## Density, formation energy and volume per atom in crystals of space group P3m1 that contain nitrogen

The following table contains calculated density, formation energy and volume per atom for 16 crystals of space group P3m1 that contain nitrogen. The calculations used PET-OMAD-S as implemented in UPET. The column of mean atomic mass depends only on the formula of each crystal, not on the calculations.

\begin{tabular}{lrrrr}
\hline
crystal & density (g/cm³) & mean atomic mass (u) & formation energy (eV/atom) & volume per atom (Å³) \\
\hline
HfTa2CN2 & 14.7 & 96.7 & -1.20 & 11.0 \\
HfTaCN & 13.8 & 96.4 & -0.86 & 11.6 \\
Hf2NbCN2 & 11.9 & 81.7 & -1.50 & 11.4 \\
Ta2Nb2CN & 11.8 & 95.6 & -0.78 & 13.5 \\
ZrTa3Nb4N8 & 11.0 & 69.9 & -1.39 & 10.6 \\
Zr3Hf2TaN6 & 10.9 & 74.6 & -1.83 & 11.4 \\
ZrHfNbN3 & 10.0 & 67.4 & -1.70 & 11.2 \\
ZrNbCN & 7.7 & 52.5 & -1.20 & 11.4 \\
AlGa2In3N6 & 6.2 & 49.6 & -0.37 & 13.3 \\
ScGa2InN4 & 5.6 & 44.4 & -0.68 & 13.1 \\
Y3Sc2AlN6 & 5.3 & 39.0 & -1.75 & 12.2 \\
YAl2Ga3N6 & 5.0 & 36.3 & -0.95 & 12.0 \\
ScAlGa2N4 & 4.7 & 33.4 & -1.07 & 11.8 \\
Al3InN4 & 4.5 & 31.5 & -1.04 & 11.7 \\
Al4AsN3 & 3.6 & 28.1 & -0.97 & 13.0 \\
AlBPN & 3.0 & 20.7 & -0.80 & 11.4 \\
\hline
\end{tabular}

A higher density tends to accompany a higher mean atomic mass, though not in every case. Contrary to this tendency, the mean atomic mass of Hf2NbCN2 (81.7 u) is lower than that of Ta2Nb2CN (95.6 u), even though the density of Hf2NbCN2 (11.9 g/cm³) is higher than that of Ta2Nb2CN (11.8 g/cm³). The mean density is 12.4 g/cm³ for the 5 crystals that contain tantalum and 6.1 g/cm³ for the rest.